Here we look at 7 crystals that contain silver. For each one, the table gives the bulk modulus, minimum direct gap and mean nearest-neighbour distance, calculated with PBE using the unnamed plane-wave code.

| crystal | bulk modulus (GPa) | minimum direct gap (eV) | mean nearest-neighbour distance (Å) |
|---|---|---|---|
| AgReO4 (I4_1/a) | 29.03 | 2.52 | 1.8794 |
| AgBiO2 (R-3m) | 87.13 | 2.04 | 2.1588 |
| AgNbO3 (Fd-3m) | 118.89 | 1.56 | 2.1256 |
| Na12CuAgAu2O8 (Amm2) | 38.53 | 1.45 | 2.1452 |
| CuAg3I4 (P-43m) | 28.73 | 1.10 | 2.7300 |
| Ag3SI (R3) | 41.35 | 0.85 | 2.6571 |
| InAgS2 (I-42d) | 52.29 | 0.33 | 2.5255 |

As a rule, crystals with a larger mean nearest-neighbour distance have a smaller minimum direct gap, though the rule does not hold in every case. CuAg3I4 does not follow this pattern. Its mean nearest-neighbour distance of 2.7300 Å is larger than the 2.5255 Å of InAgS2, yet its minimum direct gap, 1.10 eV, is larger than that of InAgS2 (0.33 eV). Of all the crystals in the table, CuAg3I4 has the largest mean nearest-neighbour distance, at 2.7300 Å, and AgReO4 has the smallest mean nearest-neighbour distance, at 1.8794 Å.